**Crystals that contain gold, calculated density of states near the Fermi level, density and mean nearest-neighbour distance**

This page collects calculated density of states near the Fermi level, density and mean nearest-neighbour distance for 6 crystals that contain gold. The calculations were carried out in GPAW at the MS2 level.

| crystal | DOS within 0.2 eV of the Fermi level (states/eV per atom) | density (g/cm³) | mean nearest-neighbour distance (Å) |
|---|---|---|---|
| LiAu (CsCl type) | 0.248 | 11.7 | 2.66 |
| MnAu2Sn (Heusler) | 0.262 | 13.1 | 2.86 |
| AgAu (R-3m) | 0.273 | 15.0 | 2.87 |
| MgAu (CsCl type) | 0.279 | 10.6 | 2.82 |
| MgAuSn (half-Heusler) | 0.335 | 8.6 | 2.78 |
| AuGe2 (fluorite) | 0.500 | 9.6 | 2.68 |

Crystals with a higher density of states near the Fermi level tend to have a lower density. AgAu and LiAu go against this. Although the density of states near the Fermi level of AgAu (0.273 states/eV per atom) is higher than that of LiAu (0.248 states/eV per atom), a higher density is obtained for AgAu: 15.0 g/cm³ against 11.7 g/cm³. Of all crystals in the table, MgAuSn has the lowest density (8.6 g/cm³) and AgAu the highest (15.0 g/cm³).